We calculated density, maximum zone-centre phonon frequency without LO shift and mean nearest-neighbour distance for 16 crystals that contain carbon with PET-OMat-S+D3(BJ). UPET 0.3.1 was used for all runs. The results are listed below.

```
crystal,structure,density (g/cm³),"max. phonon at Γ, no LO shift (cm⁻¹)",mean nearest-neighbour distance (Å)
TiC,zinc blende,3.844,578.48,2.033
TaGaC2,P6_3mc,8.457,798.31,2.026
NiH12C12N2Cl4,P-1,1.841,3177.30,1.281
Cu4SiCS6,C2,3.898,883.39,1.996
TaBiC2,R3m,9.408,740.18,2.122
HfSiC2,R3m,7.336,783.73,1.968
VGaC2,P6_3mc,5.020,855.28,1.909
H2C9S2I2N2,P-1,2.876,3124.54,1.426
SiSnC2,P3m1,5.413,847.49,1.973
In4SeC2S,I-4,5.774,605.23,2.304
NbGaC2,P6_3mc,5.736,786.91,2.031
Sr2P2CCl2,C2/m,2.867,1308.79,2.366
Si7SnC8,Cm,3.911,928.55,1.890
LiInC,half-Heusler,5.770,391.89,2.321
C8NCl4,P-1,2.015,2240.34,1.464
Sc4C3,R-3m,3.266,600.78,2.177
```

NiH12C12N2Cl4 and LiInC mark the two ends of the maximum zone-centre phonon frequency without LO shift range. The value is 3177.30 cm⁻¹ for NiH12C12N2Cl4 and 391.89 cm⁻¹ for LiInC. Where the maximum zone-centre phonon frequency without LO shift is higher, the mean nearest-neighbour distance is mostly smaller. An exception: Sr2P2CCl2 has a higher maximum zone-centre phonon frequency without LO shift than HfSiC2 (1308.79 cm⁻¹ against 783.73 cm⁻¹), yet its mean nearest-neighbour distance of 2.366 Å is larger than the 1.968 Å of HfSiC2. Down the group, with only one element changed, the maximum zone-centre phonon frequency without LO shift changes direction along the way: VGaC2 855.28 cm⁻¹, NbGaC2 786.91 cm⁻¹, TaGaC2 798.31 cm⁻¹.